Maximum zone-centre phonon frequency without LO shift and shear modulus for a set of crystals that contain lead: calculated values

Calculations with AM05 in SIESTA 5.4.2 were carried out for 7 crystals that contain lead. The table gives the resulting maximum zone-centre phonon frequency without LO shift and shear modulus.

```
crystal        structure  max. phonon at Γ, no LO shift (cm⁻¹)  shear modulus (GPa)
Mg3PbSe2S2          Cmmm                                   292                 36.2
PbClF             P4/nmm                                   284                 20.9
Mg2Pb       antifluorite                                   232                 24.4
Pb3SeS2            P-3m1                                   228                 31.5
Cd2NiAuPb2          F222                                   203                 20.6
CsPbIF2           P4/mmm                                   110                 11.8
InPbI3              Cmcm                                   107                  5.2
```

The shear modulus ranges from 5.2 GPa for InPbI3 to 36.2 GPa for Mg3PbSe2S2. As a rule, the crystals whose maximum zone-centre phonon frequency without LO shift is higher are also those whose shear modulus is higher. The tendency is not without exceptions. One departure from the trend concerns PbClF and Pb3SeS2. With a maximum zone-centre phonon frequency without LO shift of 284 cm⁻¹, PbClF lies above Pb3SeS2 at 228 cm⁻¹, but its shear modulus, 20.9 GPa, is lower than that of Pb3SeS2, 31.5 GPa.